What follows is a table of 9 crystals of space group R-3c. The lattice parameter c, volume per atom and band gap in it were calculated at the WC level with Quantum ESPRESSO.

| crystal | c (Å) | volume per atom (Å³) | band gap (eV) |
|---|---|---|---|
| Al2O3 | 13.04 | 8.623 | 5.9 |
| ScBO3 | 15.22 | 9.946 | 4.3 |
| ScAlO3 | 12.46 | 9.458 | 4.0 |
| LaAlO3 | 13.08 | 10.872 | 3.9 |
| InBO3 | 15.44 | 10.465 | 2.8 |
| Al2S3 | 16.32 | 17.137 | 2.4 |
| Al2Se3 | 17.29 | 20.423 | 1.2 |
| LiBiO3 | 14.24 | 12.088 | 0.6 |
| NiBiO3 | 12.72 | 10.910 | 0.0 |

If you sort by band gap, Al2O3 comes out on top with 5.9 eV and NiBiO3 at the bottom with 0.0 eV. On the whole, band gap and volume per atom move in opposite directions here. Where the band gap is larger, the volume per atom is usually smaller. Compare Al2S3 with NiBiO3. Although Al2S3 has the larger band gap, 2.4 eV against 0.0 eV, its volume per atom of 17.137 Å³ is larger than that of NiBiO3, 10.910 Å³.